## Substitution energy and distance to the site's neighbours of rhodium-doped crystals

Listed below are 11 rhodium-doped crystals together with their substitution energy and distance to the site's neighbours. All values were calculated with PBEsol using the unnamed code.

| crystal | crystal structure | defect | substitution energy (eV) | mean distance to neighbours (Å) |
|---|---|---|---|---|
| Al2Fe | Fddd | Rh-doped, cell of 48 atoms | −1.107 | 2.610 |
| CoSn2 | I4/mcm | Rh-doped, cell of 24 atoms | −0.920 | 2.755 |
| PdSe2 | Pa-3 | Rh-doped, cell of 24 atoms | −0.519 | 2.494 |
| TiIrO4 | Cmmm | Rh-doped, cell of 24 atoms | −0.220 | 1.977 |
| CoNi4Ru3 | P2/m | Rh-doped, cell of 32 atoms | 0.120 | 2.583 |
| NiO | R-3m | Rh-doped, cell of 28 atoms | 1.832 | 2.092 |
| Cu2ZnSnS4 | I-42m | Rh-doped, cell of 32 atoms | 1.837 | 2.255 |
| VO2 | P4_2/mnm | Rh-doped, cell of 24 atoms | 4.284 | 1.993 |
| TiO2 | I4_1/amd | Rh-doped, cell of 30 atoms | 8.322 | 1.963 |
| LiNbO3 | R3c | Rh-doped, cell of 40 atoms | 8.439 | 1.957 |
| ZrO2 | P2_1/c | Rh-doped, cell of 24 atoms | 9.631 | 2.146 |

When the crystals are compared by distance to the site's neighbours, those with the larger values are mostly found to have a lower substitution energy. An exception is found for Rh-doped Cu2ZnSnS4 and Rh-doped TiIrO4: the distance to the site's neighbours of Rh-doped Cu2ZnSnS4 is larger (2.255 Å against 1.977 Å), yet its substitution energy is higher (1.837 eV against −0.220 eV).

Among the listed crystals, 6 contain oxygen. Their mean distance to the site's neighbours is 2.021 Å, against 2.539 Å for the others. For Rh-doped CoSn2, a distance to the site's neighbours of 2.755 Å is calculated, which is the largest in the table. The smallest distance to the site's neighbours is that of Rh-doped LiNbO3, 1.957 Å. All defects are taken as neutral. Their energies are given for atoms exchanged with the pure elements.